Computed lattice parameter b, formation energy and volume per atom for crystals of space group C222 that contain tin

The table below lists the lattice parameter b, formation energy and volume per atom of 20 crystals of space group C222 that contain tin, as calculated with PBEsol in the unnamed plane-wave code.

| crystal | b (Å) | formation energy (eV/atom) | volume per atom (Å³) |
|---|---|---|---|
| NiAuSn8 | 11.421 | -0.149 | 23.5 |
| Si4GeSnO12 | 9.221 | -2.364 | 15.4 |
| CuAgSn8 | 11.592 | -0.022 | 24.1 |
| AuPtSn8 | 11.547 | -0.231 | 24.2 |
| In2AuSn2 | 11.650 | -0.136 | 24.4 |
| CuAuSn8 | 11.608 | -0.074 | 24.1 |
| Hf2SnO6 | 10.635 | -2.560 | 24.1 |
| Ge2SnO6 | 9.797 | -1.481 | 18.3 |
| InSn | 8.082 | 0.017 | 26.7 |
| CuPdSn8 | 11.548 | -0.163 | 23.4 |
| Sn9Pb3O16 | 12.310 | -1.220 | 17.4 |
| Ti2SnO6 | 10.238 | -2.442 | 20.8 |
| Si2SnO6 | 9.537 | -2.315 | 16.2 |
| AuPdSn8 | 11.508 | -0.215 | 24.2 |
| AgAuSn8 | 11.679 | -0.073 | 24.9 |
| PdPtSn8 | 11.418 | -0.315 | 23.5 |
| HfSn3O8 | 10.444 | -2.118 | 13.8 |
| Ge3Sn9O16 | 12.007 | -1.496 | 15.1 |
| AuSn2Bi2 | 12.325 | -0.029 | 27.1 |
| CoAuSn8 | 11.312 | -0.130 | 23.2 |

The highest formation energy in the table was that of InSn (0.017 eV/atom), and the lowest was that of Hf2SnO6 (-2.560 eV/atom). Crystals with a higher formation energy tended to have a larger volume per atom as well. Compared with Hf2SnO6, Sn9Pb3O16 had a higher formation energy, -1.220 eV/atom against -2.560 eV/atom, and yet a smaller volume per atom, 17.4 Å³ against 24.1 Å³, contrary to the tendency. A mean formation energy of -2.000 eV/atom was found for the 8 crystals that contain oxygen, against -0.127 eV/atom for the rest.